We calculated the change in volume per atom and distance to the site's neighbours of 12 point defects in crystals that contain cadmium using PET-OMat-S as implemented in UPET 0.3.1, and the results are collected in the following table.

```json
[
  {"crystal": "Cd5Se4S", "crystal structure": "R3m", "defect": "20% Al", "change in volume (%)": -2.0, "mean distance to neighbours (Å)": 2.52},
  {"crystal": "MgCd", "crystal structure": "P3m1", "defect": "16.7% Li", "change in volume (%)": -1.6, "mean distance to neighbours (Å)": 3.09},
  {"crystal": "Mg3Cd3Te5Se", "crystal structure": "P3m1", "defect": "Al-doped, cell of 36 atoms", "change in volume (%)": -0.1, "mean distance to neighbours (Å)": 2.69},
  {"crystal": "ZnCdSeS", "crystal structure": "R3m", "defect": "14.3% P", "change in volume (%)": 0.2, "mean distance to neighbours (Å)": 2.40},
  {"crystal": "Mg3CdF8", "crystal structure": "Cmcm", "defect": "Li-doped, cell of 24 atoms", "change in volume (%)": 0.4, "mean distance to neighbours (Å)": 2.13},
  {"crystal": "CdP2", "crystal structure": "I4_122", "defect": "S-doped, cell of 24 atoms", "change in volume (%)": 0.7, "mean distance to neighbours (Å)": 2.18},
  {"crystal": "CdHClO", "crystal structure": "P6_3mc", "defect": "Br-doped, cell of 32 atoms", "change in volume (%)": 1.3, "mean distance to neighbours (Å)": 2.82},
  {"crystal": "MgCdS2", "crystal structure": "R3m", "defect": "As-doped, cell of 28 atoms", "change in volume (%)": 1.6, "mean distance to neighbours (Å)": 2.58},
  {"crystal": "ZnCd3Se4", "crystal structure": "P-43m", "defect": "Sb-doped, cell of 32 atoms", "change in volume (%)": 1.6, "mean distance to neighbours (Å)": 2.71},
  {"crystal": "Zn3CdO4", "crystal structure": "Cm", "defect": "In-doped, cell of 32 atoms", "change in volume (%)": 2.1, "mean distance to neighbours (Å)": 2.12},
  {"crystal": "Cd2HgSeS2", "crystal structure": "P3m1", "defect": "25% In", "change in volume (%)": 2.4, "mean distance to neighbours (Å)": 2.65},
  {"crystal": "CdTe", "crystal structure": "wurtzite", "defect": "25% Bi, −3% biaxial strain in the (0001) plane", "change in volume (%)": 2.6, "mean distance to neighbours (Å)": 2.94}
]
```

Of all entries, CdTe with 25% Bi shows the largest change in volume per atom, 2.6 %, and Cd5Se4S with 20% Al the smallest, -2.0 %. In this set of crystals, knowing the change in volume per atom gives little indication of the distance to the site's neighbours.